## Results table: elastic constant C12, elastic constant C11 and maximum zone-centre phonon frequency without LO shift of crystals that contain yttrium

Calculated with PET-OMAD-S in UPET, the elastic constant C12, elastic constant C11 and maximum zone-centre phonon frequency without LO shift of 11 crystals that contain yttrium are collected in the table below. Unlike the other columns, the mean atomic mass is taken from the formula rather than calculated.

| crystal | structure | C12 (GPa) | mean atomic mass (u) | C11 (GPa) | max. phonon at Γ, no LO shift (cm⁻¹) |
|---|---|---|---|---|---|
| YSc2AlN4 | I4/mmm | 87.1 | 32.73 | 352.1 | 540.95 |
| YRu2P2 | I4/mmm | 131.9 | 70.60 | 301.5 | 449.71 |
| YGa2N3 | I-4m2 | 65.8 | 45.06 | 260.5 | 636.65 |
| YVO4 | I4_1/amd | 49.8 | 33.97 | 238.7 | 888.66 |
| LuYO3 | P3m1 | 130.5 | 62.37 | 222.8 | 486.36 |
| YCuO2 | P6_3/mmc | 57.8 | 46.11 | 195.5 | 726.57 |
| YOs4Sb12 | Im-3 | 52.0 | 135.94 | 186.7 | 206.49 |
| Y6InPbC2 | P4/mmm | 28.5 | 87.95 | 177.2 | 494.30 |
| Y2TlP3 | P-6m2 | 51.0 | 79.19 | 116.1 | 275.10 |
| LiYSe2 | R-3m | 23.6 | 63.45 | 92.2 | 277.47 |
| CsYSe2 | R-3m | 18.7 | 94.94 | 65.5 | 207.11 |

Crystals with a higher mean atomic mass mostly have a lower maximum zone-centre phonon frequency without LO shift, though not in every case. Compare Y6InPbC2 with LiYSe2. The mean atomic mass of Y6InPbC2 is higher (87.95 u against 63.45 u), yet its maximum zone-centre phonon frequency without LO shift (494.30 cm⁻¹) is higher than that of LiYSe2 (277.47 cm⁻¹). The highest maximum zone-centre phonon frequency without LO shift in the table belongs to YVO4 (888.66 cm⁻¹), the lowest to YOs4Sb12 (206.49 cm⁻¹).